Crystals that contain nickel: bulk modulus, minimum optical phonon frequency and Young's modulus

Calculations with MACE-MPA-0 in MACE 0.3.16 provided the bulk modulus, minimum optical phonon frequency and Young's modulus of the 8 crystals that contain nickel in the table.

<table>
<tr><th>crystal</th><th>structure</th><th>bulk modulus (GPa)</th><th>min. optical phonon at Γ (cm⁻¹)</th><th>Young's modulus (GPa)</th></tr>
<tr><td>NiRu2</td><td>C2/m</td><td>262</td><td>119</td><td>321.3</td></tr>
<tr><td>Ni5Pt</td><td>P2/m</td><td>219</td><td>95</td><td>244.3</td></tr>
<tr><td>CoNiSiS4</td><td>Cm</td><td>71</td><td>88</td><td>87.3</td></tr>
<tr><td>BaNiCuP2</td><td>I-4m2</td><td>72</td><td>78</td><td>92.0</td></tr>
<tr><td>Co3Ni3As4P2</td><td>Cm</td><td>148</td><td>78</td><td>166.5</td></tr>
<tr><td>NiIrSn4</td><td>P4/mmm</td><td>89</td><td>70</td><td>74.8</td></tr>
<tr><td>Hf2NiRu</td><td>P4/mmm</td><td>155</td><td>68</td><td>135.1</td></tr>
<tr><td>LaZnNiSi</td><td>Cmmm</td><td>81</td><td>62</td><td>106.5</td></tr>
</table>

NiRu2 has the highest Young's modulus of all entries, 321.3 GPa, while NiIrSn4 has the lowest Young's modulus, 74.8 GPa. Crystals with a higher bulk modulus tend to have a higher Young's modulus, although not without exception. An exception is NiIrSn4: its bulk modulus is higher than that of BaNiCuP2 (89 GPa against 72 GPa), yet its Young's modulus is lower (74.8 GPa against 92.0 GPa).